### Computed Poisson's ratio, elastic constant C33 and mean nearest-neighbour distance for crystals of space group I4/mcm

Each of the 9 crystals of space group I4/mcm in the table was calculated with PBEsol using VASP, and the columns give their Poisson's ratio, elastic constant C33 and mean nearest-neighbour distance.

| crystal | Poisson's ratio | C33 (GPa) | mean nearest-neighbour distance (Å) |
|---|---|---|---|
| NaHF2 | 0.2734 | 68.5 | 1.47 |
| CuIr2 | 0.4109 | 439.3 | 2.39 |
| SrS2 | 0.2604 | 94.4 | 2.42 |
| PdSi2 | 0.3881 | 231.6 | 2.45 |
| Sc2Fe | 0.3911 | 155.7 | 2.67 |
| SrSe2 | 0.2632 | 76.3 | 2.67 |
| NaGaTe2 | 0.3200 | 74.1 | 2.83 |
| Cs3CdCl5 | 0.2656 | 20.4 | 2.90 |
| InTe | 0.2355 | 62.0 | 3.00 |

The highest Poisson's ratio in the table belongs to CuIr2 (0.4109), the lowest to InTe (0.2355). If the crystals are compared in pairs, the one with the higher elastic constant C33 mostly has the higher Poisson's ratio too. An exception is found in SrS2 and NaHF2, where the crystal with the higher elastic constant C33, SrS2 (94.4 GPa against 68.5 GPa), has the lower Poisson's ratio, 0.2604 against 0.2734.